The following table gives the calculated maximum atomic spin moment and density of states near the Fermi level of 6 crystals that contain aluminium. The calculations were carried out with PBE in GPAW. The crystal structures had been relaxed beforehand with LDA.

| crystal | max. spin moment of an atom (μB) | DOS within 0.2 eV of the Fermi level (states/eV per atom) |
|---|---|---|
| Mn2Al2GePb (P4mm) | 1.71 | 0.609 |
| AlFe2Mo (Heusler) | 0.44 | 0.858 |
| VAlFeCo (F-43m) | 0.56 | 0.764 |
| NbAlCo6 (P4/mmm) | 0.77 | 1.187 |
| AlCo2Mo (Heusler) | 1.13 | 0.852 |
| Mn2Al2SnPb (P4mm) | 1.75 | 0.636 |

- The density of states near the Fermi level ranges from 0.609 states/eV per atom for Mn2Al2GePb to 1.187 states/eV per atom for NbAlCo6.
- As a rule, though not without exceptions, the crystals with the higher densities of states near the Fermi level are those with the smaller maximum atomic spin moments.
- An exception is provided by NbAlCo6 and AlFe2Mo. The density of states near the Fermi level is higher for NbAlCo6, at 1.187 states/eV per atom compared with 0.858 states/eV per atom, yet the maximum atomic spin moment of NbAlCo6 is larger, at 0.77 μB compared with 0.44 μB.
- A nearly equal density of states near the Fermi level is found for AlFe2Mo (0.858 states/eV per atom) and AlCo2Mo (0.852 states/eV per atom), whereas the maximum atomic spin moment is 0.44 μB for the former and 1.13 μB for the latter.
- Averaged over the 3 crystals that contain cobalt, the density of states near the Fermi level amounts to 0.934 states/eV per atom. For the rest of the table the corresponding mean is 0.701 states/eV per atom.